**Change in volume per atom, substitution energy, distance to the site's neighbours and density of states near the Fermi level of indium-doped crystals**

The table lists the change in volume per atom, substitution energy, distance to the site's neighbours and density of states near the Fermi level of 10 indium-doped crystals, calculated with PBEsol in VASP.

```
crystal,crystal structure,defect,change in volume (%),substitution energy (eV),mean distance to neighbours (Å),DOS within 0.4 eV of the Fermi level (states/eV per atom)
BaLaCuBO5,P4bm,"In-doped, cell of 36 atoms",3.05,-1.04,2.07,0.04
CaSi2,R-3m,"In-doped, cell of 24 atoms",2.99,0.76,2.53,0.18
Si5GeSnC5,P3m1,"In-doped, cell of 36 atoms",2.88,1.28,2.22,0.10
W2MoSi6,Fmmm,"In-doped, cell of 27 atoms",2.41,2.41,2.70,0.20
TiSi2,Cmcm,"In-doped, cell of 30 atoms",2.33,1.56,2.81,0.29
MgGa3Ni4,R-3m,"In-doped, cell of 32 atoms",1.68,0.89,2.58,0.48
Al2Cu,P2/m,"In-doped, cell of 36 atoms",1.65,0.94,2.79,0.32
Ti3GeC2,P6_3/mmc,"In-doped, cell of 48 atoms",1.15,0.84,2.94,0.30
Ta3Al5,P4/mmm,"In-doped, cell of 32 atoms",1.14,0.80,2.90,0.42
CdPt3,Cu3Au type,"In-doped, cell of 32 atoms",0.14,-0.74,2.81,0.80
```

- Where the distance to the site's neighbours is larger, the change in volume per atom is usually smaller.
- One exception is In-doped Ti3GeC2 compared with In-doped CdPt3: a larger distance to the site's neighbours (2.94 Å against 2.81 Å), but a larger change in volume per atom (1.15 % against 0.14 %).
- At 2.94 Å, the distance to the site's neighbours of In-doped Ti3GeC2 is the largest in the table. At 2.07 Å, that of In-doped BaLaCuBO5 is the smallest.